The Poisson's ratio and minimum direct gap in this table belong to 9 crystals of two elements and result from calculations with LDA in CP2K.

```
crystal    structure  Poisson's ratio  minimum direct gap (eV)
CaCl2           Pnnm             0.34                     5.17
MgO         wurtzite             0.33                     3.23
InP      zinc blende             0.29                     0.51
GaP         wurtzite             0.24                     1.26
SnS2          P6_3mc             0.24                     1.31
BAs            P-6m2             0.23                     0.61
Si7Sn           Pmm2             0.23                     0.38
Si5Ge3         P-43m             0.21                     0.42
Si3Ge5         P-43m             0.21                     0.49
```

- Sort the table by minimum direct gap, and the Poisson's ratio mostly increases along with it.
- Si3Ge5 does not fit this tendency: its minimum direct gap is larger than that of Si7Sn (0.49 eV against 0.38 eV), yet its Poisson's ratio is lower, 0.21 against 0.23.
- The mean Poisson's ratio is 0.22 for the 3 crystals that contain silicon and 0.28 for the rest.